The table below lists the effective electron mass and mean nearest-neighbour distance of 11 crystals of space group C2. All values were calculated with PBEsol using GPAW 26.7.0.

| crystal | electron mass (mₑ) | mean nearest-neighbour distance (Å) |
|---|---|---|
| Al3In4As7 | 0.04 | 2.517 |
| Zn4Te2SeS | 0.10 | 2.444 |
| ZnHgSnSe2S2 | 0.13 | 2.410 |
| ZnCd2S3 | 0.13 | 2.391 |
| BiSbSe3 | 0.17 | 2.711 |
| Al2Ag2SeS3 | 0.18 | 2.342 |
| Sc2In2P3F3 | 0.21 | 2.256 |
| Si2SnO6 | 0.55 | 1.669 |
| SnO2 | 0.73 | 1.942 |
| WGe3O8 | 0.84 | 1.776 |
| TiSi3O8 | 4.76 | 1.646 |

The mean nearest-neighbour distance of BiSbSe3, 2.711 Å, is the largest in the table, while that of TiSi3O8, 1.646 Å, is the smallest. If we compare the mean nearest-neighbour distance with the effective electron mass, we see a general tendency for a larger mean nearest-neighbour distance to come with a smaller effective electron mass. BiSbSe3 and Zn4Te2SeS are one example that goes against this tendency. BiSbSe3 has the larger mean nearest-neighbour distance (2.711 Å against 2.444 Å), but its effective electron mass is larger: 0.17 mₑ against 0.10 mₑ. Although Si2SnO6 and TiSi3O8 differ little in mean nearest-neighbour distance (1.669 Å against 1.646 Å), their effective electron masses are clearly apart: 0.55 mₑ against 4.76 mₑ.

Not every crystal in this list has necessarily been made, and calculations like these cannot show whether it can be. Some exist only on paper.